Each row is one of 15 crystals that contain selenium. The columns hold the minimum optical phonon frequency, density and Young's modulus. We calculated them in MACE 0.3.16 with MACE-MPA-0+D3(BJ).

```
crystal      structure  min. optical phonon at Γ (cm⁻¹)  density (g/cm³)  Young's modulus (GPa)
Al6Se5S             Cm                             65.8             3.36                  54.99
W2MoSeS5            Cm                             92.0             7.17                 116.00
MnBi2Te2Se2        R3m                             32.6             7.47                  48.28
Y2GaInSe6        P-6m2                            −85.5             5.11                  33.11
Mo4SeS7             Cm                             25.1             5.27                 111.43
TiSnSe2S2         P3m1                             19.9             4.83                  45.69
Bi2Sb2Te5Se        R3m                             22.5             7.19                  47.18
SbAsTeSe2          R3m                             65.8             6.21                  45.91
ScSb3Te2Se4        R3m                             20.3             5.98                  43.24
Ga3Te2Se            Cm                             36.9             5.44                  35.98
InSe             P-6m2                             17.0             5.33                  36.39
Ga2Tl2TeSe3       P3m1                             14.1             6.81                  27.59
Bi3AsSe6            Cm                             29.4             7.24                  40.42
ScSb3Te4Se2        R3m                             22.4             6.18                  44.37
Mg3Cd3Se5S        P3m1                             22.0             4.31                  37.14
```

W2MoSeS5 has the highest Young's modulus in the table, at 116.00 GPa. Ga2Tl2TeSe3 has the lowest Young's modulus, at 27.59 GPa. In most cases a higher minimum optical phonon frequency goes with a higher Young's modulus.

Compare Ga3Te2Se with TiSnSe2S2. The minimum optical phonon frequency is 36.9 cm⁻¹ for Ga3Te2Se and 19.9 cm⁻¹ for TiSnSe2S2. By the tendency, you would expect the opposite of what we find: the Young's modulus of Ga3Te2Se is lower, 35.98 GPa against 45.69 GPa. Among the crystals that contain sulfur, 5 in all, the mean Young's modulus is 73.05 GPa. Among the others it is 40.25 GPa. Look at the table of phonon frequencies. A negative value there stands for an imaginary frequency. An imaginary frequency means the structure is not stable in this form.